Films that contain titanium compared by electron affinity, band gap and ionisation energy

For 8 films that contain titanium, the electron affinity, band gap and ionisation energy were calculated in CP2K at the PBE level and are listed below. All geometries come from an earlier relaxation with LDA.

| crystal | crystal structure | film | electron affinity (eV) | band gap (eV) | ionisation energy (eV) |
|---|---|---|---|---|---|
| SrTiO3(100) | I4/mcm | 5.4 Å | 2.26 | 3.3 | 5.534 |
| HfTiO4(100) | P-42_1m | 7.0 Å | 4.99 | 2.7 | 7.697 |
| TiO2(010) | Pbcn | 10.9 Å | 4.46 | 2.7 | 7.149 |
| MgTi2O5(001) | Cmcm | 9.9 Å | 3.81 | 2.3 | 6.105 |
| TiZnMoO6(010) | Cm | 5.5 Å | 5.09 | 2.1 | 7.217 |
| ZrTi3O8(100) | Cmmm | 9.7 Å | 5.63 | 1.6 | 7.238 |
| Cs2TiIBrCl4(100) | I4mm | 3.7 Å | 4.56 | 1.6 | 6.162 |
| TiSiO4(010) | Cmmm | 9.4 Å | 6.82 | 0.6 | 7.404 |

Of all entries, HfTiO4(100) has the highest ionisation energy at 7.697 eV, while SrTiO3(100) has the lowest at 5.534 eV. Crystals with a higher ionisation energy mostly have a larger electron affinity as well, though not in every case. Compare HfTiO4(100) with ZrTi3O8(100). The ionisation energy of HfTiO4(100) is higher (7.697 eV against 7.238 eV), yet its electron affinity (4.99 eV) is smaller than that of ZrTi3O8(100) (5.63 eV).